Table of band gap, ionisation energy and electron affinity for films that contain phosphorus

The calculations covered 6 films that contain phosphorus. They were done in Quantum ESPRESSO with revPBE. The table records the band gap, ionisation energy and electron affinity for each. Before these calculations, the structures were relaxed with PBEsol.

| crystal | crystal structure | film | band gap (eV) | ionisation energy (eV) | electron affinity (eV) |
|---|---|---|---|---|---|
| InBP2(11-20) | R3m | 9.1 Å | 0.3 | 4.64 | 4.339 |
| BP(110) | zinc blende | 14.4 Å | 0.4 | 5.43 | 5.034 |
| B2PN(11-20) | R3m | 8.7 Å | 0.2 | 4.74 | 4.497 |
| AlGa2AsP2(100) | I-4m2 | 7.8 Å | 1.2 | 5.21 | 4.052 |
| GaAlP2(11-20) | P3m1 | 11.5 Å | 1.6 | 5.51 | 3.944 |
| GaP(10-10) | wurtzite | 13.3 Å | 1.4 | 5.13 | 3.728 |

We saw a tendency in the table. Where the band gap was larger, the ionisation energy was mostly higher too. GaP(10-10) went against this. Its band gap was larger than that of BP(110) (1.4 eV against 0.4 eV). Yet its ionisation energy was lower: 5.13 eV against 5.43 eV. The 3 crystals that contain boron had a mean ionisation energy of 4.94 eV. The others averaged 5.28 eV.